**Calculated bulk modulus, Debye temperature, elastic constant C11 and maximum zone-centre phonon frequency without LO shift of crystals that contain niobium**

The bulk modulus, Debye temperature, elastic constant C11 and maximum zone-centre phonon frequency without LO shift of 9 crystals that contain niobium were computed with PBEsol. The unnamed code was used for all runs, and the table shows the results.

| crystal | structure | bulk modulus (GPa) | elastic Debye temperature (K) | C11 (GPa) | max. phonon at Γ, no LO shift (cm⁻¹) |
|---|---|---|---|---|---|
| HfNbCN | P3m1 | 290.44 | 572.4 | 550.61 | 721.1 |
| TiNb2CN2 | I4/mmm | 295.45 | 723.0 | 541.21 | 725.6 |
| NbRh3 | Cu3Au type | 282.62 | 511.7 | 444.89 | 220.3 |
| Nb4W5 | P-3m1 | 255.66 | 344.6 | 385.39 | 245.4 |
| NbSi2 | P6_222 | 187.60 | 688.7 | 373.48 | 398.3 |
| NbVMo | I4mm | 214.52 | 314.0 | 346.50 | 259.7 |
| NbAl5Co4 | P4/mmm | 182.66 | 602.6 | 310.04 | 410.5 |
| Nb7Ru | I4/mmm | 202.54 | 358.6 | 288.18 | 246.6 |
| Li2NbSbO6 | P4/m | 154.20 | 668.3 | 247.13 | 836.5 |

The highest bulk modulus belongs to TiNb2CN2, at 295.45 GPa. The lowest belongs to Li2NbSbO6, at 154.20 GPa. The bulk modulus and the elastic constant C11 tend to rise together. A higher bulk modulus usually comes with a higher elastic constant C11. Compare TiNb2CN2 with HfNbCN. The bulk modulus is 295.45 GPa for TiNb2CN2 and 290.44 GPa for HfNbCN. The elastic constant C11 is 541.21 GPa for TiNb2CN2 and 550.61 GPa for HfNbCN, so it is lower for the crystal with the higher bulk modulus.